# Table: maximum atomic spin moment and maximum gap near the Fermi level of point defects in crystals that contain nitrogen

Here are maximum atomic spin moment and maximum gap near the Fermi level for 7 point defects in crystals that contain nitrogen. None of these are measured. They were calculated with PBE+D3 in GPAW 26.7.0. The crystal structures were relaxed beforehand with PBEsol.

| crystal | crystal structure | defect | max. spin moment of an atom (μB) | max. gap near the Fermi level (eV) |
|---|---|---|---|---|
| Si2GeN4 | P2_1/m | Si vacancy (site 1 of 2), cell of 27 atoms | 0.36 | 2.831 |
| Si2Ge3SnN8 | Pm | Ge vacancy (site 2 of 3), cell of 27 atoms | 0.34 | 1.313 |
| ZnH4SeN2 | P2_1 | N-on-Se antisite, cell of 32 atoms | 0.29 | 1.775 |
| Si3N4 | I-43d | Si vacancy, cell of 27 atoms | 0.23 | 3.382 |
| NaLi3H8N4 | I-4 | Li vacancy (6-fold site), cell of 31 atoms | 0.17 | 1.920 |
| Si3Ge3N8 | R3 | N interstitial, cell of 29 atoms | 0.16 | 1.064 |
| AlN | Cmc2_1 | 12.5% Cd, +3% biaxial strain in the (10-10) plane | 0.10 | 2.583 |

The maximum gap near the Fermi level ranges from 1.064 eV for the N interstitial in Si3Ge3N8 to 3.382 eV for the Si vacancy in Si3N4. Knowing the maximum gap near the Fermi level of a crystal here does not help to guess its maximum atomic spin moment.